# Computed elastic constant C12 and heat capacity at 300 K of crystals of three elements

Calculations with PBEsol in VASP 6.6.1 gave the elastic constant C12 and heat capacity at 300 K of 10 crystals of three elements, which are listed in the table. Unlike the other columns, the mean atomic mass came directly from the formula of each crystal.

```
crystal,structure,C12 (GPa),isobaric heat capacity at 300 K (J/(K·mol of atoms)),mean atomic mass (u)
LuZnSn,half-Heusler,43.5,25.48,119.7
TiInAg2,Heusler,117.9,25.19,94.6
ScAgSn,half-Heusler,68.9,24.34,90.5
PbClF,P4/nmm,46.7,25.26,87.2
Ta2PbO6,P-31m,126.3,19.54,73.9
ZrCoP,half-Heusler,115.4,22.33,60.4
YNi2P2,I4/mmm,71.7,22.93,53.6
CaSb2O6,P-31m,115.2,18.64,42.2
Rb3VO8,I-42m,22.5,21.03,36.3
LiMgP,half-Heusler,27.4,21.79,20.7
```

The highest heat capacity at 300 K in the table belonged to LuZnSn (25.48 J/(K·mol of atoms)), the lowest to CaSb2O6 (18.64 J/(K·mol of atoms)). Where the heat capacity at 300 K was higher, the mean atomic mass was mostly higher too. YNi2P2 and Ta2PbO6 did not fit this. The heat capacity at 300 K of YNi2P2 was higher (22.93 J/(K·mol of atoms) against 19.54 J/(K·mol of atoms)), but its mean atomic mass, 53.6 u, was lower than the 73.9 u of Ta2PbO6. The 3 crystals that contain oxygen averaged 19.74 J/(K·mol of atoms) in heat capacity at 300 K, while all other crystals averaged 23.90 J/(K·mol of atoms).